# Bismuth-doped crystals: gap between filled and empty levels and maximum atomic spin moment

All 6 bismuth-doped crystals in the table were run through CP2K with LDA to obtain their gap between filled and empty levels and maximum atomic spin moment. The geometries used here come from an earlier relaxation with r2SCAN.

```
crystal	crystal structure	defect	gap between filled and empty levels (eV)	max. spin moment of an atom (μB)
ZrGeO4	P4/nbm	Bi-doped, cell of 24 atoms	0.000	0.27
GeS2	Fdd2	Bi-doped, cell of 36 atoms	0.172	0.31
Al2CuAsSe2	I-4m2	Bi-doped, cell of 30 atoms	0.000	0.40
ZnAlGaS4	I-4	Bi-doped, cell of 35 atoms	0.139	0.66
Mg2SiGeN4	P2_1	Bi-doped, cell of 32 atoms	0.125	0.74
MnCd3Te4	Pmm2	Bi-doped, cell of 32 atoms	0.000	4.63
```

Of all entries, Bi-doped MnCd3Te4 comes out with the largest maximum atomic spin moment (4.63 μB) and Bi-doped ZrGeO4 with the smallest maximum atomic spin moment (0.27 μB). No clear relation between maximum atomic spin moment and gap between filled and empty levels shows up in this table. Among the 3 crystals that contain germanium, the mean maximum atomic spin moment comes to 0.44 μB, while the others have a mean of 1.90 μB.